## Table of bulk modulus, Poisson's ratio and basal-plane product of resistivity and mean free path for crystals that contain silver

The table lists the bulk modulus, Poisson's ratio and basal-plane product of resistivity and mean free path of 8 crystals that contain silver, calculated with PBEsol in VASP.

```
crystal           bulk modulus (GPa)  Poisson's ratio  basal-plane product of resistivity and mean free path (×10⁻¹⁶ Ω m²)
AgPb (P4/nmm)                     59             0.39                                                                9.400
CdAg (CsCl type)                  98             0.40                                                                8.952
AlAg (P-3m1)                     101             0.38                                                               10.458
GaCuAg (P3m1)                    113             0.39                                                                7.364
TiCuAg (P3m1)                    126             0.39                                                                8.151
CuAg (WC type)                   135             0.36                                                                7.565
AlNiAg (I4mm)                    142             0.35                                                                7.846
CuAgRu (P3m1)                    192             0.36                                                                5.736
```

A higher bulk modulus tends to go with a smaller basal-plane product of resistivity and mean free path. Compare AlNiAg with GaCuAg: bulk modulus 142 GPa against 113 GPa, basal-plane product of resistivity and mean free path 7.846 ×10⁻¹⁶ Ω m² against 7.364 ×10⁻¹⁶ Ω m². The bulk modulus of AlNiAg is higher, and still its basal-plane product of resistivity and mean free path is larger. AlAg has the largest basal-plane product of resistivity and mean free path, 10.458 ×10⁻¹⁶ Ω m², and CuAgRu the smallest, 5.736 ×10⁻¹⁶ Ω m². The mean basal-plane product of resistivity and mean free path is 7.204 ×10⁻¹⁶ Ω m² among the 4 crystals that contain copper and 9.164 ×10⁻¹⁶ Ω m² among the rest.